## Mean nearest-neighbour distance, density and band gap in a set of crystals that contain selenium

The table covers 14 crystals that contain selenium. Its columns give the mean nearest-neighbour distance, density and band gap, computed with r2SCAN+rVV10 in VASP 6.6.1. Bear in mind that the mean atomic mass is not a computed value. The formula fixes it. A calculation cannot show that a crystal can be made. Some of those listed exist only on paper.

```
crystal	mean nearest-neighbour distance (Å)	density (g/cm³)	mean atomic mass (u)	band gap (eV)
ZrHf2Se6 (P-31m)	2.6693	6.71	102.45	0.739
ReWTeSe3 (P3m1)	2.5573	9.42	122.43	0.000
MnSe (rock salt)	2.6983	5.66	66.95	1.427
Bi3SbTe3SeS2 (Cm)	2.8721	6.92	127.46	0.432
SiSe2 (CdI2 type)	2.4651	4.75	62.01	0.704
LiSe (P6_3/mmc)	2.5789	3.72	42.96	0.419
WMoSe4 (P-6m2)	2.5296	7.97	99.28	1.028
NbSe2 (P6_3/mmc)	2.6020	6.17	83.62	0.000
VSe2 (P6_3/mmc)	2.4943	5.59	69.63	0.191
SnPb2Se2S (Immm)	2.9711	7.33	120.52	0.161
HfSe2 (P4_2/nmc)	2.6415	7.95	112.14	0.435
PbSe (rock salt)	3.0741	8.18	143.09	0.583
Mo4Te5Se2S (Cm)	2.5856	7.13	100.98	0.515
TlBiSe2 (R-3m)	3.0307	8.03	142.83	0.345
```

There is no clear link between mean atomic mass and band gap in this table.